The table lists the maximum shift of a host atom and density of states near the Fermi level of 13 point defects in crystals that contain molybdenum, calculated with PBE in Quantum ESPRESSO 7.5.

\begin{tabular}{lrrrr}
\hline
crystal & crystal structure & defect & max. shift of a host atom (Å) & DOS within 0.4 eV of the Fermi level (states/eV per atom) \\
\hline
TaMoN2 & Pmm2 & O interstitial, cell of 33 atoms & 0.6 & 0.394 \\
MoP & Amm2 & P interstitial, +2\% biaxial strain in the (10-10) plane, cell of 33 atoms & 0.3 & 0.458 \\
W2MoSi6 & Fmmm & H interstitial, cell of 28 atoms & 0.2 & 0.153 \\
Mo3Si & Pm-3n & H interstitial, cell of 33 atoms & 0.1 & 0.489 \\
GaMo6Sb & Pm-3 & Sb vacancy, cell of 31 atoms & 0.1 & 0.540 \\
TaWMoN3 & P3m1 & Ta vacancy, cell of 23 atoms & 0.1 & 0.357 \\
WMoSi3Ge & P4mm & Ge-on-Mo antisite, cell of 24 atoms & 0.1 & 0.308 \\
MoN & P6\_3/mmc & Mo vacancy (site 2 of 2), cell of 31 atoms & 0.1 & 0.420 \\
Ta2Mo2CN3 & P3m1 & Mo-on-Ta antisite (next to 6 N), cell of 32 atoms & 0.1 & 0.319 \\
WMoN2 & P3m1 & N vacancy (site 2 of 4), cell of 31 atoms & 0.1 & 0.409 \\
Ru6WMo & P-6m2 & Ru vacancy (site 2 of 2), cell of 23 atoms & 0.1 & 1.013 \\
Al5CuWMo & P4/mmm & Cu vacancy, cell of 31 atoms & 0.0 & 0.209 \\
WMo3N4 & P-6m2 & Mo-on-W antisite, cell of 32 atoms & 0.0 & 0.433 \\
\hline
\end{tabular}

The density of states near the Fermi level ranges from 0.153 states/eV per atom for the H interstitial in W2MoSi6 to 1.013 states/eV per atom for the Ru vacancy in Ru6WMo. In this table, density of states near the Fermi level and maximum shift of a host atom show no clear relation.